### Crystals of three elements: calculated effective electron mass and band gap

Calculations with AM05 in Quantum ESPRESSO 7.5 were carried out for 6 crystals of three elements, and the resulting effective electron mass and band gap are collected below. The crystal structures had been relaxed beforehand with PBEsol. The column of mean atomic mass is derived from the chemical formula alone.

| crystal | structure | electron mass (mₑ) | mean atomic mass (u) | band gap (eV) |
|---|---|---|---|---|
| AsP2N5 | Cm | 0.808 | 25.86 | 2.41 |
| Si3GeO8 | C2 | 0.608 | 23.74 | 4.84 |
| Si2GeO6 | C2 | 0.531 | 24.98 | 4.75 |
| MgZnO2 | Pm | 0.250 | 30.42 | 1.63 |
| GePb2O6 | C2 | 0.188 | 64.78 | 0.30 |
| AlInS3 | P6_3/mmc | 0.147 | 47.60 | 1.13 |

The band gap is largest for Si3GeO8, with 4.84 eV, and smallest for GePb2O6, with 0.30 eV. Ranking by the mean atomic mass gives precisely the opposite sequence to ranking by the band gap, for every crystal in the table. A mean band gap of 3.30 eV is obtained for the 3 crystals that contain germanium, compared with 1.72 eV for the rest.